The band gap, surface energy and ionisation energy of films that contain oxygen

The table below lists the band gap, surface energy and ionisation energy of 8 films that contain oxygen, all calculated at the RPBE level with SIESTA 5.4.2.

<table>
<tr><th>crystal</th><th>crystal structure</th><th>film</th><th>band gap (eV)</th><th>surface energy (J/m²)</th><th>ionisation energy (eV)</th></tr>
<tr><td>Ta2O5(010)</td><td>Cmmm</td><td>19.7 Å</td><td>0.933</td><td>0.5</td><td>5.325</td></tr>
<tr><td>In2O3(10-11)</td><td>R-3c</td><td>6.9 Å</td><td>1.571</td><td>0.7</td><td>7.702</td></tr>
<tr><td>TiO2(100)</td><td>P4_2/mnm</td><td>6.9 Å</td><td>1.967</td><td>0.6</td><td>7.352</td></tr>
<tr><td>GeO2(0001)</td><td>P3_221</td><td>7.7 Å</td><td>2.313</td><td>0.7</td><td>7.957</td></tr>
<tr><td>SiGeO4(110)</td><td>I4_1md</td><td>8.6 Å</td><td>2.397</td><td>0.6</td><td>8.180</td></tr>
<tr><td>ZnP2O6(001)</td><td>C2/c</td><td>4.7 Å</td><td>2.958</td><td>0.7</td><td>8.046</td></tr>
<tr><td>ZrSiO4(110)</td><td>I4_1/amd</td><td>4.7 Å</td><td>3.761</td><td>1.0</td><td>7.521</td></tr>
<tr><td>SiO2(100)</td><td>rutile</td><td>10.5 Å</td><td>4.370</td><td>0.9</td><td>8.478</td></tr>
</table>

The band gap and the surface energy broadly rise together: where the one is larger, the other is usually higher as well. Compare SiGeO4(110) with In2O3(10-11): the band gap is larger for SiGeO4(110) (2.397 eV, against 1.571 eV), whereas the surface energy is lower (0.6 J/m², against 0.7 J/m²). A mean band gap of 3.509 eV is found for the 3 crystals that contain silicon, and one of 1.948 eV for the remaining crystals.